Calculations with rev-vdW-DF2, performed in CP2K, provide the density of states near the Fermi level and work function of the 8 films with (11-20) faces shown below. For the relaxation of the structures, which was done first, r2SCAN was used.

```json
[
  {"crystal": "MoB2(11-20)", "crystal structure": "P6/mmm", "film": "13.6 Å", "DOS within 0.2 eV of the Fermi level (states/eV per atom)": 0.533, "work function (eV)": 5.4},
  {"crystal": "Si3Ge2C(11-20)", "crystal structure": "P3m1", "film": "5.5 Å", "DOS within 0.2 eV of the Fermi level (states/eV per atom)": 0.388, "work function (eV)": 4.9},
  {"crystal": "TaWN2(11-20)", "crystal structure": "P-6m2", "film": "8.7 Å", "DOS within 0.2 eV of the Fermi level (states/eV per atom)": 0.339, "work function (eV)": 4.8},
  {"crystal": "WMoN2(11-20)", "crystal structure": "P-6m2", "film": "7.1 Å", "DOS within 0.2 eV of the Fermi level (states/eV per atom)": 0.617, "work function (eV)": 4.7},
  {"crystal": "Nb2PC(11-20)", "crystal structure": "P6_3/mmc", "film": "4.9 Å", "DOS within 0.2 eV of the Fermi level (states/eV per atom)": 0.529, "work function (eV)": 4.6},
  {"crystal": "LaHg2(11-20)", "crystal structure": "P6/mmm", "film": "7.5 Å", "DOS within 0.2 eV of the Fermi level (states/eV per atom)": 1.095, "work function (eV)": 4.0},
  {"crystal": "LaAlSi2(11-20)", "crystal structure": "P-3m1", "film": "4.2 Å", "DOS within 0.2 eV of the Fermi level (states/eV per atom)": 0.592, "work function (eV)": 4.0},
  {"crystal": "TaNbC(11-20)", "crystal structure": "P3m1", "film": "4.7 Å", "DOS within 0.2 eV of the Fermi level (states/eV per atom)": 0.877, "work function (eV)": 3.8}
]
```

The largest work function belongs to MoB2(11-20) (5.4 eV), the smallest to TaNbC(11-20) (3.8 eV). In most cases, a crystal with a higher density of states near the Fermi level than another has the smaller work function of the two. The tendency does not hold for MoB2(11-20) and TaWN2(11-20): MoB2(11-20) has the higher density of states near the Fermi level of the two, 0.533 states/eV per atom against 0.339 states/eV per atom, but its work function, 5.4 eV, is larger than that of TaWN2(11-20), 4.8 eV.